Calculated values: elastic constant C33, transverse speed of sound, shear modulus and density of crystals of space group P4/nmm

The table lists elastic constant C33, transverse speed of sound, shear modulus and density for 14 crystals of space group P4/nmm. All values were calculated with PET-OMat-S in UPET 0.3.1.

| crystal | C33 (GPa) | transverse speed of sound (km/s) | shear modulus (GPa) | density (g/cm³) |
|---|---|---|---|---|
| Cu3Mo2 | 200.3 | 1.54 | 22.5 | 9.5 |
| ZrInCuBi | 108.2 | 1.73 | 28.0 | 9.3 |
| NbMoN | 492.1 | 3.99 | 141.3 | 8.9 |
| InFe2Co4Ge | 206.9 | 2.63 | 61.3 | 8.8 |
| ThAsTe | 111.5 | 2.06 | 37.0 | 8.7 |
| SmBiTe | 82.7 | 1.78 | 27.4 | 8.6 |
| InBi | 41.0 | 1.15 | 11.2 | 8.6 |
| Cr4GaIn | 154.8 | 3.13 | 77.3 | 7.9 |
| LaPdSb2 | 89.6 | 1.78 | 24.9 | 7.8 |
| ZrAgGe2 | 130.4 | 2.50 | 48.6 | 7.8 |
| LaClO | 79.6 | 2.44 | 31.7 | 5.3 |
| NaCuSe | 61.5 | 2.04 | 19.9 | 4.8 |
| NaZnGe | 55.3 | 2.17 | 19.9 | 4.2 |
| KLiSe | 35.3 | 2.33 | 15.1 | 2.8 |

The density is highest for Cu3Mo2 (9.5 g/cm³) and lowest for KLiSe (2.8 g/cm³). A higher density goes with a higher elastic constant C33 in most cases here. Compare ZrInCuBi and Cr4GaIn. The density is higher for ZrInCuBi (9.3 g/cm³) than for Cr4GaIn (7.9 g/cm³). The elastic constant C33 is lower for ZrInCuBi (108.2 GPa) than for Cr4GaIn (154.8 GPa). Averaged over the 3 crystals that contain bismuth, the density is 8.8 g/cm³. For the others it is 7.0 g/cm³.